# Young's modulus and longitudinal speed of sound of crystals of space group P-6m2 from calculation

The table below collects the calculated Young's modulus and longitudinal speed of sound of 13 crystals of space group P-6m2, obtained with MACE-MPA-0 in MACE.

```
crystal    Young's modulus (GPa)  longitudinal speed of sound (km/s)
RhRu3                      483.6                               6.992
VMo2N3                     442.0                               8.542
ZrTaN2                     385.8                               6.713
Co2NiRu                    279.0                               6.071
HfTaAlC                    242.5                               5.210
TaWSb2                     145.7                               4.331
Cr3Fe3Sn2                  136.1                               4.660
TiCo4Ge                    135.6                               5.650
MgIn2GeO6                  128.6                               5.965
Mn6CoMo                    124.2                               4.859
In2Ni3Cu                   111.9                               4.375
InNi3Bi                    103.1                               3.915
Al9Ni                       53.8                               5.796
```

Between Al9Ni and RhRu3 lies the full spread in Young's modulus, from 53.8 GPa to 483.6 GPa. Broadly, the Young's modulus and the longitudinal speed of sound move in the same direction: the higher the one, the higher the other, with some exceptions.

An exception appears with TaWSb2 and Al9Ni. Although TaWSb2 has the higher Young's modulus (145.7 GPa against 53.8 GPa), its longitudinal speed of sound of 4.331 km/s is lower than the 5.796 km/s of Al9Ni. Among the 3 crystals that contain indium, the mean Young's modulus is 114.5 GPa, compared with 242.8 GPa for the remaining ones.